**Calculated surface energy and band gap for films with (11-20) faces that contain aluminium**

The table lists surface energy and band gap for 14 films with (11-20) faces that contain aluminium, all calculated at the PBE level with CP2K 2026.2.

```
crystal,crystal structure,film,surface energy (J/m²),band gap (eV)
AlAgTe2(11-20),R-3m,4.1 Å,0.0,2.4
AlGa2In2P5(11-20),R3m,4.0 Å,0.5,2.0
AlBPN(11-20),P3m1,6.3 Å,1.3,1.9
ZnAlInS4(11-20),R3m,4.0 Å,0.2,1.6
Al4InAs2P3(11-20),R3m,8.0 Å,0.7,1.4
Al5As4P(11-20),R3m,8.0 Å,0.7,1.2
InAlSb2(11-20),R3m,9.1 Å,0.4,0.9
AlInCdO4(11-20),R3m,5.0 Å,0.9,0.8
Al2GaSb3(11-20),P3m1,8.8 Å,0.5,0.8
AlGaInAs3(11-20),P3m1,6.2 Å,0.6,0.4
Al(11-20),hcp,15.8 Å,1.0,0.0
Al3CoNiAg(11-20),P3m1,6.3 Å,1.3,0.0
Al3NiPt(11-20),P3m1,4.2 Å,1.6,0.0
AlIr(11-20),R-3m,7.0 Å,2.1,0.0
```

- Between AlAgTe2(11-20) (0.0 J/m²) and AlIr(11-20) (2.1 J/m²) lies the whole spread of surface energy in this table.
- Broadly, where the surface energy is higher, the band gap is smaller.
- Compare AlBPN(11-20) with Al2GaSb3(11-20). The surface energy of AlBPN(11-20) is 1.3 J/m², that of Al2GaSb3(11-20) 0.5 J/m², and yet the band gap of AlBPN(11-20) (1.9 eV) is larger than that of Al2GaSb3(11-20) (0.8 eV).
- Averaged over the 6 crystals that contain indium, the surface energy is 0.6 J/m², against 1.1 J/m² for the rest.